Effective electron mass, effective hole mass and minimum direct gap, calculated with PBEsol in Quantum ESPRESSO, for 14 sheets that contain sulfur. Values are below.

| crystal | electron mass (mₑ) | hole mass (mₑ) | minimum direct gap (eV) |
|---|---|---|---|
| ZrSn2Se3S3 | 0.384 | 0.198 | 0.884 |
| Pb4TeSeS2 | 0.170 | 0.223 | 1.133 |
| Hf4SeS7 | 0.373 | 0.234 | 0.996 |
| GeSn2Se3S3 | 0.303 | 0.331 | 1.057 |
| Ge4SeS7 | 0.275 | 0.350 | 0.560 |
| W3TeS5 | 0.590 | 0.467 | 1.815 |
| Sn4SeS7 | 0.355 | 0.471 | 1.367 |
| Mo3TeS5 | 0.706 | 0.671 | 1.695 |
| GeSnBi4S8 | 0.151 | 0.741 | 0.866 |
| Sc2Ge2S5 | 0.243 | 0.965 | 0.854 |
| Pb3SO6 | 0.579 | 1.208 | 2.787 |
| HgBiSe2S | 0.384 | 1.928 | 0.840 |
| VReS4 | 0.521 | 2.018 | 1.437 |
| Sc2Pb2S5 | 0.779 | 5.278 | 1.377 |

Where the effective electron mass is larger, the minimum direct gap is mostly larger as well. HgBiSe2S and Pb4TeSeS2 go against this. Effective electron mass: 0.384 mₑ for HgBiSe2S, 0.170 mₑ for Pb4TeSeS2. Minimum direct gap: 0.840 eV for HgBiSe2S, 1.133 eV for Pb4TeSeS2. So HgBiSe2S has the larger effective electron mass but the smaller minimum direct gap. Mean minimum direct gap for the 3 crystals that contain lead: 1.766 eV. For the rest: 1.125 eV.